Mean nearest-neighbour distance and layer spacing calculated for sheets that contain platinum

For each of 6 sheets that contain platinum, the following table gives the mean nearest-neighbour distance and layer spacing as calculated with optB88-vdW in CP2K.

| crystal | form | mean nearest-neighbour distance (Å) | layer spacing (Å) |
|---|---|---|---|
| TaPtTe2Se2 | 2 layers | 2.62 | 6.603 |
| PtSnSe4 | 2 layers | 2.59 | 5.807 |
| PtSe2 | 2 layers | 2.55 | 5.382 |
| HfPtSe2S2 | 2 layers | 2.50 | 5.996 |
| Zr2PtSnS8 | 2 layers | 2.48 | 5.752 |
| PtSeS | 4 layers | 2.47 | 5.375 |

Moving to entries with a larger mean nearest-neighbour distance, one usually finds that the layer spacing is larger as well. One deviation concerns PtSnSe4 and HfPtSe2S2, where the mean nearest-neighbour distance is larger for PtSnSe4 (2.59 Å, compared with 2.50 Å for HfPtSe2S2) but the layer spacing of PtSnSe4 (5.807 Å) is smaller than that of HfPtSe2S2 (5.996 Å). With 2.62 Å, TaPtTe2Se2 shows the largest mean nearest-neighbour distance in the table, while the smallest mean nearest-neighbour distance, 2.47 Å, belongs to PtSeS.